Calculated mean nearest-neighbour distance and minimum optical phonon frequency of crystals that contain scandium

I used MACE with MACE-MPA-0 to calculate the mean nearest-neighbour distance and minimum optical phonon frequency of 20 crystals that contain scandium, and the table lists the results. The mean atomic mass follows directly from the formula and does not depend on the calculations.

```
crystal,structure,mean nearest-neighbour distance (Å),mean atomic mass (u),min. optical phonon at Γ (cm⁻¹)
Sc3Al3Ga2N8,Pm,1.946,29,112.95
ScAl2BiO6,P-3m1,1.949,40,83.54
LuScTa2O8,I-4,1.956,59,47.92
Sc2NbSbO8,Cm,1.964,36,59.78
Lu2ScNbO7,Cm,1.978,55,82.51
ScTaO4,Pbcn,1.982,48,78.34
LaLuScAlO6,R3,2.043,48,93.89
Sc2ZnO4,spinel,2.071,31,109.16
SrSc2SnO6,R3,2.115,39,116.22
Y2ScAlN4,P4mm,2.129,38,-338.40
Sc2AlInN4,I-4m2,2.147,36,-160.07
ScAgO3,cubic perovskite,2.169,40,-317.59
YSc4AlN6,P4mm,2.186,32,-260.80
CeScO3,P3m1,2.189,47,124.07
La2YScO6,P2_1/c,2.195,51,81.60
La2Y2Sc2O9,P3m1,2.253,46,36.61
LuSc2N3,P-3m1,2.289,51,140.54
YScN2,P4/mmm,2.365,40,-81.59
ScBiSeO2,I4mm,2.383,73,37.83
ScIn3,Cu3Au type,3.207,97,83.46
```

I find no clear connection between the minimum optical phonon frequency and the mean nearest-neighbour distance of these crystals. Averaged over the 5 crystals that contain yttrium, the minimum optical phonon frequency is -112.52 cm⁻¹. For the rest of the table, the mean is 46.17 cm⁻¹. ScAl2BiO6 and ScIn3 have nearly the same minimum optical phonon frequency (83.54 cm⁻¹ and 83.46 cm⁻¹), yet their mean nearest-neighbour distances differ clearly: 1.949 Å against 3.207 Å. LuSc2N3 has the highest minimum optical phonon frequency in the table, at 140.54 cm⁻¹, while Y2ScAlN4 has the lowest, at -338.40 cm⁻¹. Negative entries in this table of phonon frequencies denote imaginary frequencies, and they show that the structure is not stable as given.